We calculate surface energy and mean nearest-neighbour distance for 16 films with (001) faces with r2SCAN+SOC, using the unnamed plane-wave code, and list them below.

```
crystal,crystal structure,film,surface energy (J/m²),mean nearest-neighbour distance (Å)
InTe(001),rock salt,9.4 Å,0.25,3.09
La2BiTe(001),I4_1/amd,9.7 Å,0.47,3.21
Cu3Sn(001),Pmmn,9.6 Å,0.87,2.57
Hf2TiCN2(001),I4/mmm,20.6 Å,1.15,2.19
CaRu4Sn6(001),I-42m,9.8 Å,1.47,2.67
ZrN(001),rock salt,13.7 Å,1.55,2.24
HfTi4N4(001),I4/m,6.3 Å,1.58,2.06
Rh2WO6(001),P4_2/mnm,9.0 Å,1.62,1.91
Pd(001),fcc,7.8 Å,1.75,2.74
HfTa2C3(001),I4/mmm,6.7 Å,1.76,2.19
HfC(001),rock salt,11.6 Å,1.88,2.27
Pt(001),fcc,9.9 Å,2.10,2.75
Ta4NbC4(001),I4/m,4.4 Å,2.10,2.15
Nb(001),bcc,8.2 Å,2.43,2.75
Nb2W(001),I4/mmm,19.4 Å,2.61,2.77
ThB12(001),Fm-3m,7.6 Å,3.66,1.76
```

The mean nearest-neighbour distance ranges from 1.76 Å for ThB12(001) to 3.21 Å for La2BiTe(001). In this set, surface energies do not follow mean nearest-neighbour distances in any clear way.